Calculated net spin moment per atom and lattice parameter a of crystals of the CsCl type

The table lists the net spin moment per atom and lattice parameter a of 10 crystals of the CsCl type, calculated with r2SCAN in VASP 6.6.1.

```
crystal  net moment per atom (μB)  a (Å)
LiGd                          4.3   3.76
GdIn                          3.7   3.79
SmCd                          3.0   3.88
MnAu                          2.2   3.21
MnCd                          2.1   3.32
CoRu                          2.1   2.98
CoRh                          1.6   2.96
TmHg                          0.8   3.69
CoSi                          0.5   2.76
AlFe                          0.4   2.85
```

On the whole, the net spin moment per atom and the lattice parameter a rise together, with a larger net spin moment per atom mostly matching a larger lattice parameter a. A departure from this pattern appears for CoRu and TmHg. The net spin moment per atom is larger for CoRu (2.1 μB) than for TmHg (0.8 μB), yet the lattice parameter a is smaller for CoRu (2.98 Å) than for TmHg (3.69 Å). Of all crystals listed, SmCd has the largest lattice parameter a (3.88 Å), while CoSi has the smallest lattice parameter a (2.76 Å).